# Computed minimum direct gaps of crystals with the wurtzite structure

We calculated the minimum direct gaps of 8 crystals with the wurtzite structure with WC. The runs were done in GPAW. The table below collects the results. Before computing these properties, we relaxed each structure with PBE. The mean atomic mass follows from the composition. It is not an output of the calculations.

| crystal | mean atomic mass (u) | minimum direct gap (eV) |
|---|---|---|
| ZnS | 49 | 1.9 |
| GaN | 42 | 1.7 |
| ZnSe | 72 | 1.0 |
| CdTe | 120 | 0.5 |
| AlN | 20 | 4.0 |
| ZnO | 41 | 0.6 |
| BN | 12 | 8.2 |
| SiC | 20 | 3.8 |

The minimum direct gap reaches its maximum of 8.2 eV for BN. Its minimum, 0.5 eV, belongs to CdTe. We observe an inverse trend between the minimum direct gap and the mean atomic mass. Exceptions may occur. ZnS and ZnO run against this trend. ZnS has the larger minimum direct gap (1.9 eV against 0.6 eV). Yet its mean atomic mass is higher (49 u against 41 u). We separate the 3 crystals that contain nitrogen from the rest. Their mean minimum direct gap is 4.6 eV, against 1.6 eV for the others.